### Calculated degree of spin polarisation near the Fermi level, net spin moment per atom and density of states near the Fermi level for crystals that contain nickel

This table gives computed degree of spin polarisation near the Fermi level, net spin moment per atom and density of states near the Fermi level for 6 crystals that contain nickel. The calculations used WC as implemented in GPAW. Before computing these properties, we relaxed each structure with PBEsol. The mean atomic mass is not a computed result. It follows directly from the chemical formula.

```
crystal,mean atomic mass (u),degree of spin polarisation (%),net moment per atom (μB),DOS within 0.2 eV of the Fermi level (states/eV per atom)
CoNiPt4Ru2 (R-3m),138,14.40,0.4,1.5
VNi2Sn (Heusler),72,51.07,0.2,1.2
MnCoNiPd (Pmm2),70,32.70,1.5,0.9
MnFeNi3Pt3 (P-4m2),109,17.24,1.2,0.8
Fe2Ni5Pt (Cmmm),75,58.16,1.2,0.8
LiNiO2 (R-3m),24,99.98,0.2,0.6
```

The density of states near the Fermi level spans from 0.6 states/eV per atom for LiNiO2 to 1.5 states/eV per atom for CoNiPt4Ru2. We observe an inverse trend between the degree of spin polarisation near the Fermi level and the density of states near the Fermi level. Exceptions may occur. An exception appears for VNi2Sn and MnFeNi3Pt3. Their degrees of spin polarisation near the Fermi level are 51.07 % and 17.24 %, so the degree of spin polarisation near the Fermi level of VNi2Sn is higher. Their densities of states near the Fermi level are 1.2 states/eV per atom and 0.8 states/eV per atom, so the density of states near the Fermi level of VNi2Sn is higher.

Whether every crystal here can be made is not settled by such calculations. Some of them are known only on paper.